For 9 crystals of space group Cm that contain oxygen, we calculated the net spin moment per atom and band gap with r2SCAN in VASP 6.6.1, and the results are listed in the table. The mean atomic mass in the table is not a calculated result. It follows directly from the chemical formula.

| crystal | net moment per atom (μB) | band gap (eV) | mean atomic mass (u) |
|---|---|---|---|
| CaMgMn3O8 | 0.69 | 1.924 | 27.48 |
| Li4Co3OF8 | 0.56 | 1.297 | 23.28 |
| TiV3O8 | 0.25 | 0.000 | 27.39 |
| Ti2NbVO8 | 0.17 | 0.526 | 30.63 |
| Sc2Al3InCu3O12 | 0.14 | 0.000 | 31.82 |
| Lu2TiNbO7 | 0.09 | 0.365 | 54.79 |
| HfTi2VO8 | 0.08 | 0.912 | 37.76 |
| Ti3VO8 | 0.08 | 0.820 | 26.88 |
| Hf3VO8 | 0.08 | 1.219 | 59.53 |

The 5 crystals that contain titanium have a mean band gap of 0.525 eV. For the others the mean is 1.110 eV. For this set of crystals, band gap and net spin moment per atom appear to be unrelated.